The table below lists the work function and surface energy of 12 films with (001) faces that contain gold, as calculated with PBE in Quantum ESPRESSO 7.5.

| crystal | crystal structure | film | work function (eV) | surface energy (J/m²) |
|---|---|---|---|---|
| In2AuSn2(001) | C2/m | 6.4 Å | 4.1 | 0.3 |
| AuSb2(001) | Pa-3 | 13.6 Å | 4.4 | 0.3 |
| AuSn4(001) | Ccce | 13.3 Å | 4.2 | 0.4 |
| CuAuSn(001) | I4/mmm | 19.4 Å | 4.5 | 0.7 |
| CuAuSn2(001) | Pnnm | 6.5 Å | 4.4 | 0.7 |
| InCuAu(001) | Cmcm | 4.5 Å | 4.4 | 0.7 |
| CuAu4(001) | C2/m | 5.8 Å | 5.1 | 0.8 |
| AgAu4(001) | Immm | 22.1 Å | 4.9 | 0.9 |
| Au(001) | fcc | 12.5 Å | 5.0 | 0.9 |
| Ni3Au2Sn2(001) | C2/m | 15.1 Å | 4.4 | 1.0 |
| Au2Pd(001) | I4/mmm | 18.1 Å | 5.2 | 1.0 |
| ScAu2(001) | I4/mmm | 8.8 Å | 4.8 | 1.4 |

In general, a larger work function goes along with a higher surface energy in these crystals, with some exceptions. Not every pair fits the tendency. The work function of CuAu4(001) (5.1 eV) is larger than that of Ni3Au2Sn2(001) (4.4 eV), but the surface energy of CuAu4(001), 0.8 J/m², is lower than the 1.0 J/m² found for Ni3Au2Sn2(001).

The comparison of Au(001) with ScAu2(001) gives another exception. Although the work function of Au(001) is larger at 5.0 eV, against 4.8 eV for ScAu2(001), its surface energy of 0.9 J/m² is lower than the 1.4 J/m² found for ScAu2(001). The largest work function in this set belongs to Au2Pd(001) (5.2 eV), and the smallest work function belongs to In2AuSn2(001) (4.1 eV).